The table lists band gap and mean nearest-neighbour distance for 7 crystals that contain copper, calculated with PBE0-1/3 in the unnamed plane-wave code. The mean atomic mass in the table comes from the formula of each crystal rather than from the calculations.

| crystal | band gap (eV) | mean nearest-neighbour distance (Å) | mean atomic mass (u) |
|---|---|---|---|
| InCuSe2 (I-42d) | 2.1 | 2.49 | 84 |
| In2Cu2Se3S (C2) | 2.3 | 2.42 | 78 |
| ZnCu2GeSe4 (I-42m) | 2.2 | 2.40 | 73 |
| InCuSeS (Cc) | 2.4 | 2.40 | 72 |
| In2Cu2SeS3 (C2) | 2.6 | 2.39 | 66 |
| CuInS2 (I-42d) | 2.7 | 2.38 | 61 |
| Cu2SiS3 (Cmc2_1) | 3.9 | 2.17 | 42 |

The largest mean nearest-neighbour distance in the table belongs to InCuSe2 (2.49 Å), the smallest to Cu2SiS3 (2.17 Å). In most pairs of crystals, the one with the larger mean nearest-neighbour distance also has the higher mean atomic mass.